**Computed density, formation energy and maximum zone-centre phonon frequency without LO shift for crystals that contain lead**

The density, formation energy and maximum zone-centre phonon frequency without LO shift of 14 crystals that contain lead were calculated with PBE in VASP, and the results are collected in the following table. The mean atomic mass listed in the table is obtained from the formula and does not depend on the calculations.

```
crystal,structure,density (g/cm³),formation energy (eV/atom),mean atomic mass (u),"max. phonon at Γ, no LO shift (cm⁻¹)"
PbC3,P-4m2,8.215,1.597,60.81,831.2
SiPb,zinc blende,6.293,0.447,117.64,270.6
Hg2PbSe2S,P-3m1,8.799,-0.171,133.06,168.3
Pb4SeS3,Pm-3m,7.460,-0.533,125.49,102.5
Ba2PbP2,P-4m2,5.312,-0.616,108.76,185.9
SnPbO3,Amm2,8.643,-1.376,74.78,606.0
SiGe2PbO8,Pmmm,6.619,-1.452,42.38,827.7
LiPbBO4,I-4,5.636,-1.686,41.28,876.6
BaSrSnPbO6,I-4,7.144,-1.947,64.69,629.0
Ti2SnPb3O9,Cm,7.418,-2.020,65.34,796.6
PbTiO3,Amm2,7.719,-2.323,60.61,592.4
Sr2TiPbO6,P4/mmm,6.247,-2.339,52.63,726.9
Sr2ZrPbO6,P4/mmm,6.273,-2.437,56.97,747.5
Ba3PbF8,Pm-3m,5.433,-3.530,64.26,311.2
```

Maximum zone-centre phonon frequency without LO shift and mean atomic mass are negatively correlated in this set: crystals whose maximum zone-centre phonon frequency without LO shift is higher mostly have a lower mean atomic mass. One exception concerns Ti2SnPb3O9 and PbTiO3. The maximum zone-centre phonon frequency without LO shift is higher for Ti2SnPb3O9 (796.6 cm⁻¹) than for PbTiO3 (592.4 cm⁻¹), whereas the mean atomic mass is higher for Ti2SnPb3O9 (65.34 u) than for PbTiO3 (60.61 u). The maximum zone-centre phonon frequency without LO shift ranges from 102.5 cm⁻¹ for Pb4SeS3 to 876.6 cm⁻¹ for LiPbBO4. The mean maximum zone-centre phonon frequency without LO shift is 725.3 cm⁻¹ for the 8 crystals that contain oxygen and 311.6 cm⁻¹ for all other crystals in the table. Calculations such as these cannot establish that every crystal listed can be made. Some of them exist only on paper.